**Point defects in crystals that contain lithium: calculated outward shift of the neighbours, maximum shift of a host atom and density of states near the Fermi level**

We consider 16 point defects in crystals that contain lithium. Their outward shift of the neighbours, maximum shift of a host atom and density of states near the Fermi level were calculated at the PBE level with VASP and are listed in the table.

```
crystal     crystal structure                                                                defect  mean outward shift of neighbours (Å)  max. shift of a host atom (Å)  DOS within 0.4 eV of the Fermi level (states/eV per atom)
LiNbSO                   Pmm2                                           S vacancy, cell of 31 atoms                                  -0.4                          1.305                                                      0.208
Li2CdSiGe2                R3m                                   Ge-on-Si antisite, cell of 24 atoms                                   0.1                          0.137                                                      0.224
Li5Sn2                   R-3m                                          Sn vacancy, cell of 27 atoms                                   0.0                          0.227                                                      0.247
LiMg3Ag4                Im-3m                                          Mg vacancy, cell of 31 atoms                                  -0.1                          0.107                                                      0.305
LiHg3                P6_3/mmc                                   Li-on-Hg antisite, cell of 24 atoms                                  -0.1                          0.335                                                      0.309
Li2PtSb                 F-43m                                          Pt vacancy, cell of 31 atoms                                   0.0                          0.069                                                      0.312
Li2LuIn               Heusler                                          Lu vacancy, cell of 31 atoms                                  -0.4                          0.395                                                      0.337
LiHg                CsCl type                                          Hg vacancy, cell of 31 atoms                                  -0.1                          0.051                                                      0.337
LiGa4Ru                P4/mmm                                          Ga vacancy, cell of 23 atoms                                  -0.2                          1.302                                                      0.373
Li2Zn                     R3m                            Li vacancy (site 1 of 2), cell of 26 atoms                                   0.0                          0.096                                                      0.390
LiPd2Sn               Heusler                                          Pd vacancy, cell of 31 atoms                                  -0.1                          0.101                                                      0.394
Li2Mg4NiPt               R-3m                                   Mg-on-Pt antisite, cell of 32 atoms                                   0.1                          0.145                                                      0.409
Li2CuS2                 P-4m2  S vacancy, −1.5% biaxial strain in the (001) plane, cell of 29 atoms                                   0.4                          0.555                                                      0.431
Li3Mg2                   C2/m                                          Mg vacancy, cell of 34 atoms                                  -0.1                          0.620                                                      0.465
Li                        bcc                                          Li vacancy, cell of 31 atoms                                  -0.2                          0.176                                                      0.484
CaLiMg2                P4/mmm                                   Li-on-Mg antisite, cell of 32 atoms                                   0.0                          0.039                                                      0.620
```

Among these crystals, the Li-on-Mg antisite in CaLiMg2 has the highest density of states near the Fermi level, 0.620 states/eV per atom, and the S vacancy in LiNbSO the lowest, 0.208 states/eV per atom. No systematic connection between the maximum shift of a host atom and the density of states near the Fermi level is apparent in these results. With almost equal maximum shifts of a host atom (1.305 Å for the S vacancy in LiNbSO, 1.302 Å for the Ga vacancy in LiGa4Ru), the two crystals still differ distinctly in density of states near the Fermi level: 0.208 states/eV per atom against 0.373 states/eV per atom. The 4 crystals that contain magnesium have a mean density of states near the Fermi level of 0.450 states/eV per atom, the others one of 0.337 states/eV per atom.